The values below were calculated, not measured. They cover band gap and effective electron mass for 7 crystals that contain sodium and were obtained with revTPSS in VASP 6.6.1. The structures used here came from an earlier relaxation with PBEsol. The mean atomic mass needed no calculation beyond the formula.

```
crystal            band gap (eV)  mean atomic mass (u)  electron mass (mₑ)
Na6AsPSe8 (P-4)             0.82                    55                0.45
Na3PSe4 (P-42_1c)           1.20                    52                0.49
Na3AsSe2S2 (P2_1)           0.99                    46                0.50
Na6AsPSe4S4 (P1)            1.21                    43                0.51
CsNaH2 (R-3m)               2.54                    39                0.52
Na2TeO4 (Cmcm)              2.49                    34                0.53
NaLi7O4 (Cm)                4.32                    11                0.61
```

Ranking the crystals by mean atomic mass gave the sequence by effective electron mass turned around, in every place.